Crystals that contain oxygen compared by maximum zone-centre phonon frequency without LO shift and mean nearest-neighbour distance

The maximum zone-centre phonon frequency without LO shift and mean nearest-neighbour distance shown here were calculated for 17 crystals that contain oxygen with the unnamed code at the PBEsol level.

| crystal | structure | max. phonon at Γ, no LO shift (cm⁻¹) | mean nearest-neighbour distance (Å) |
|---|---|---|---|
| Ba3Zr2PbO9 | P-3m1 | 772.0 | 2.261 |
| LaLuO3 | Pnma | 624.1 | 2.226 |
| Li2YInO4 | I-4m2 | 516.5 | 2.195 |
| CaSnO3 | cubic perovskite | 738.9 | 2.176 |
| BaZr2PbO6 | Cm | 716.0 | 2.150 |
| Ti3SnPb2O9 | P-3m1 | 785.8 | 2.114 |
| La2AlBiO6 | P4/mmm | 784.3 | 2.113 |
| ZrO2 | P4_2/mnm | 767.7 | 2.097 |
| BaSrGe2O6 | Fm-3m | 727.4 | 2.089 |
| NbBiO4 | I4_1/a | 769.4 | 1.964 |
| CdGeO3 | R-3 | 672.0 | 1.955 |
| Ag2SiO3 | Pmmn | 1048.5 | 1.830 |
| Lu3Si5N9O | Pbcm | 1171.0 | 1.806 |
| Ge2SnO6 | C222 | 998.7 | 1.760 |
| Y2Si2O7 | P2_1/m | 1026.5 | 1.729 |
| Li3PO4 | Pmn2_1 | 1031.3 | 1.692 |
| CO2 | P3_221 | 1176.5 | 1.391 |

- Most crystals with a larger mean nearest-neighbour distance have a lower maximum zone-centre phonon frequency without LO shift, with some exceptions.
- Compare Ba3Zr2PbO9 and CdGeO3. With 2.261 Å, the mean nearest-neighbour distance of Ba3Zr2PbO9 is larger than the 1.955 Å of CdGeO3, yet its maximum zone-centre phonon frequency without LO shift, 772.0 cm⁻¹, is higher than 672.0 cm⁻¹.
- A further case is Ti3SnPb2O9 against BaSrGe2O6. Although Ti3SnPb2O9 has the larger mean nearest-neighbour distance (2.114 Å versus 2.089 Å), its maximum zone-centre phonon frequency without LO shift is higher, at 785.8 cm⁻¹ compared with 727.4 cm⁻¹ for BaSrGe2O6.
- The mean nearest-neighbour distance ranges from 1.391 Å for CO2 to 2.261 Å for Ba3Zr2PbO9.